For 8 crystals that contain antimony, the table gives the band gaps, as calculated with HSE06 in VASP. The geometries used here come from a relaxation with LDA. Mean atomic mass: taken from the formula, not from the calculations.

| crystal | structure | band gap (eV) | mean atomic mass (u) |
|---|---|---|---|
| BiSb | wurtzite | 0.0 | 165.37 |
| Ga3SbP2 | P3m1 | 0.6 | 65.48 |
| ScNiSb | half-Heusler | 0.4 | 75.14 |
| HgSb | Pbca | 0.0 | 161.18 |
| Al2SbAs | R3m | 1.4 | 62.66 |
| In6Sb2As3P | Pmm2 | 0.5 | 99.02 |
| Al6Sb2As3P | Pmm2 | 1.5 | 55.10 |
| Li2TaSbN4 | C2/m | 1.8 | 46.58 |

Crystals with a higher mean atomic mass mostly have a smaller band gap. An exception: the mean atomic mass of In6Sb2As3P is higher than that of ScNiSb (99.02 u against 75.14 u), but its band gap is larger (0.5 eV against 0.4 eV).